## Table of lattice parameter c and effective hole mass for crystals of space group P-4m2 that contain oxygen

The table lists the lattice parameter c and effective hole mass of 6 crystals of space group P-4m2 that contain oxygen, calculated with PBEsol in CP2K 2026.2.

| crystal | c (Å) | hole mass (mₑ) |
|---|---|---|
| ScNbO4 | 5.1563 | 1.22 |
| YTaO4 | 5.3371 | 1.30 |
| LuTaO4 | 5.2872 | 1.39 |
| LuNbO4 | 5.2960 | 1.43 |
| HfSnO4 | 5.3554 | 1.76 |
| LaTaO4 | 5.7155 | 7.43 |

Most crystals with a larger lattice parameter c also show a larger effective hole mass. Compared with LuTaO4, YTaO4 goes against the tendency. Its lattice parameter c is larger (5.3371 Å against 5.2872 Å), but its effective hole mass is smaller (1.30 mₑ against 1.39 mₑ). The largest effective hole mass in the table belongs to LaTaO4, at 7.43 mₑ, and the smallest to ScNbO4, at 1.22 mₑ.